## Data set of crystals of space group P2 that contain antimony: formation energy and band gap

For 8 crystals of space group P2 that contain antimony we calculated the formation energy and band gap with PBEsol, using VASP, and collected the results in the table below.

| crystal | formation energy (eV/atom) | band gap (eV) |
|---|---|---|
| KNa5Sb2O8 | -1.7152 | 2.230 |
| Li6BiSbO8 | -1.7901 | 1.979 |
| Na6BiSbO8 | -1.5885 | 1.341 |
| K6BiSbO8 | -1.5030 | 1.154 |
| Ge5Sn3Sb4 | 0.1268 | 0.000 |
| Ge2Sb | 0.1828 | 0.000 |
| ScGeSbTe4 | -0.3842 | 0.000 |
| Sn2Sb | 0.0053 | 0.000 |

Across the table, a larger band gap tends to go with a lower formation energy. Compare KNa5Sb2O8 with Li6BiSbO8. Although KNa5Sb2O8 has the larger band gap (2.230 eV, against 1.979 eV), its formation energy of -1.7152 eV/atom is higher than the -1.7901 eV/atom of Li6BiSbO8. Down one group of the periodic table, with everything else unchanged, the band gap falls step by step: Li6BiSbO8 1.979 eV, Na6BiSbO8 1.341 eV, K6BiSbO8 1.154 eV. Averaging the band gap over the 4 crystals that contain oxygen gives 1.676 eV. The same average over the other crystals gives 0.000 eV.

Keep in mind that these calculations say nothing about whether each crystal can be made. Some have never been made and exist only on paper.